Calculated values of density and volume per atom are tabulated for 9 crystals of four elements. The method is PET-OMat-S and the program UPET 0.3.1. The mean atomic mass needs no calculation beyond the formula itself.

| crystal | density (g/cm³) | volume per atom (Å³) | mean atomic mass (u) |
|---|---|---|---|
| Cd4TeSe2S (Amm2) | 5.225 | 30.48 | 95.91 |
| Hf3P2Se2S (Amm2) | 7.972 | 20.50 | 98.43 |
| Si8Ge3Sn2C3 (P3m1) | 3.983 | 18.66 | 44.75 |
| LiPtRhBi (F-43m) | 12.587 | 16.95 | 128.48 |
| LaCrFeO4 (R3m) | 5.170 | 14.26 | 44.39 |
| HfCoNi2Si4 (Pm) | 7.330 | 13.23 | 58.39 |
| MgHfCu2O4 (P-6m2) | 6.629 | 12.33 | 49.24 |
| ScAl2BN4 (P-42m) | 3.348 | 10.28 | 20.72 |
| NbCr2MoN4 (P3m1) | 7.663 | 9.45 | 43.61 |

Crystals with a higher mean atomic mass mostly have a larger volume per atom as well. The tendency does not hold for LiPtRhBi and Cd4TeSe2S. Although LiPtRhBi has the higher mean atomic mass of the two (128.48 u, 95.91 u), its volume per atom of 16.95 Å³ is smaller than the 30.48 Å³ of Cd4TeSe2S. Of all the entries, Cd4TeSe2S has the largest volume per atom, at 30.48 Å³. The smallest is that of NbCr2MoN4, at 9.45 Å³.